### Films that contain nitrogen compared by surface energy and minimum direct gap

For 11 films that contain nitrogen, we calculated the surface energy and minimum direct gap with r2SCAN, using the unnamed plane-wave code. The results are collected in the table that follows.

| crystal | crystal structure | film | surface energy (J/m²) | minimum direct gap (eV) |
|---|---|---|---|---|
| LiSiNO(100) | Pca2_1 | 7.9 Å | 1.747 | 4.1 |
| AlN(10-10) | wurtzite | 13.6 Å | 2.417 | 3.3 |
| TaZn2N3(100) | Cmc2_1 | 9.7 Å | 1.117 | 2.8 |
| AlBN2(010) | Pmc2_1 | 15.1 Å | 3.042 | 2.6 |
| CdCN2(11-20) | R-3m | 8.8 Å | 0.576 | 2.5 |
| AlGa2N3(100) | Imm2 | 7.9 Å | 2.204 | 2.4 |
| AlGa4InN6(010) | Cm | 9.8 Å | 1.840 | 2.1 |
| Li5NCl2(11-20) | R-3m | 9.0 Å | 0.541 | 2.1 |
| ZnGeN2(11-20) | R3m | 6.4 Å | 1.335 | 1.0 |
| YSc2N3(010) | C2/m | 14.8 Å | 2.418 | 0.7 |
| Mg3N2(10-10) | P6_3/mmc | 12.0 Å | 1.430 | 0.6 |

The surface energy ranges from 0.541 J/m² for Li5NCl2(11-20) up to 3.042 J/m² for AlBN2(010). Knowing the surface energy of a crystal here tells us little about its minimum direct gap.